**Crystals of space group P-31c that contain fluorine: formation energy and lattice parameter a**

The table below lists the formation energy and lattice parameter a of 10 crystals of space group P-31c that contain fluorine, all calculated with PBE+U in VASP.

```
crystal   formation energy (eV/atom)  a (Å)
LiCrPdF6                      -2.546  5.168
MgNiCuF6                      -2.613  5.121
LiVPdF6                       -2.624  5.208
CaNiCuF6                      -2.778  5.271
SrNiCuF6                      -2.782  5.347
BaFeAgF6                      -2.880  5.920
BaCrAgF6                      -3.061  5.919
SrCrInF6                      -3.161  6.077
SrMgCoF6                      -3.487  5.360
SrLiVF6                       -3.591  5.304
```

As a rule, though not without exceptions, the crystals whose lattice parameter a is larger are those whose formation energy is lower. Contrary to this tendency, BaFeAgF6 has a larger lattice parameter a than SrLiVF6 (5.920 Å against 5.304 Å), while its formation energy is higher (-2.880 eV/atom against -3.591 eV/atom). The formation energy is highest for LiCrPdF6, at -2.546 eV/atom, and lowest for SrLiVF6, at -3.591 eV/atom. The 4 crystals that contain strontium have a mean formation energy of -3.255 eV/atom, while the others average -2.750 eV/atom.